Below are the distance to the site's neighbours, change in volume per atom and density of states near the Fermi level of 12 silicon-doped crystals that contain arsenic. All values come from PBE calculations run in VASP 6.6.1.

```
crystal	crystal structure	defect	mean distance to neighbours (Å)	change in volume (%)	DOS within 0.4 eV of the Fermi level (states/eV per atom)
SbAs4	C2/m	Si-doped, cell of 30 atoms	2.873	-1.329	0.17
SnAs	rock salt	Si-doped, cell of 32 atoms	2.844	-0.612	0.39
In2AsP	R-3m	Si-doped, cell of 28 atoms	2.828	0.553	0.51
ZrAs	P6_3/mmc	Si-doped, cell of 32 atoms	2.779	-0.059	0.37
CaAl2InAs	P3m1	Si-doped, cell of 30 atoms	2.631	-0.161	0.37
TiAs	P6_3/mmc	Si-doped, cell of 32 atoms	2.504	-0.326	0.54
CdPd5As	P4/mmm	Si-doped, cell of 28 atoms	2.461	-0.804	0.41
Mn2As	P4/nmm	Si-doped, cell of 24 atoms	2.437	-0.575	0.69
BaMn2As2	I4/mmm	Si-doped, cell of 25 atoms	2.353	-0.059	0.72
CaNi2As2	I4/mmm	Si-doped, cell of 25 atoms	2.315	-0.914	0.55
AlGaAsN	R3m	Si-doped, cell of 28 atoms	1.794	-0.150	0.14
GaInAsN	P3m1	Si-doped, cell of 36 atoms	1.778	-0.804	0.26
```

The highest density of states near the Fermi level in the table belongs to Si-doped BaMn2As2, at 0.72 states/eV per atom, and the lowest to Si-doped AlGaAsN, at 0.14 states/eV per atom. As far as this table goes, knowing the change in volume per atom says little about the density of states near the Fermi level.